This table holds formation energy, lattice parameter a and lattice parameter b of 11 crystals of space group P2/m that contain nitrogen, each computed with PBE using GPAW 26.7.0.

| crystal | formation energy (eV/atom) | a (Å) | b (Å) |
|---|---|---|---|
| VCrW2N4 | -0.463 | 4.8272 | 2.8050 |
| HfWMo2N4 | -0.601 | 4.9914 | 2.9244 |
| ScAlGa2N4 | -0.710 | 5.2272 | 3.0604 |
| HfTi2VN4 | -1.478 | 5.2596 | 3.0657 |
| HfTi2NbN4 | -1.508 | 5.3521 | 3.0882 |
| HfTi2TaN4 | -1.481 | 5.3498 | 3.0945 |
| ScAlGaInN4 | -0.603 | 5.3489 | 3.1256 |
| ZrHfTi2N4 | -1.676 | 5.3843 | 3.1368 |
| ZrHf2NbN4 | -1.541 | 5.5370 | 3.1942 |
| ScAlIn2N4 | -0.484 | 5.5171 | 3.1985 |
| Zr2HfN3 | -1.738 | 5.6047 | 3.2284 |

Crystals with a larger lattice parameter b mostly have a larger lattice parameter a. The comparison between ScAlGaInN4 and HfTi2NbN4 breaks the pattern. The lattice parameter b is 3.1256 Å for ScAlGaInN4 and 3.0882 Å for HfTi2NbN4, but the lattice parameter a of ScAlGaInN4, 5.3489 Å, is smaller than the 5.3521 Å found for HfTi2NbN4.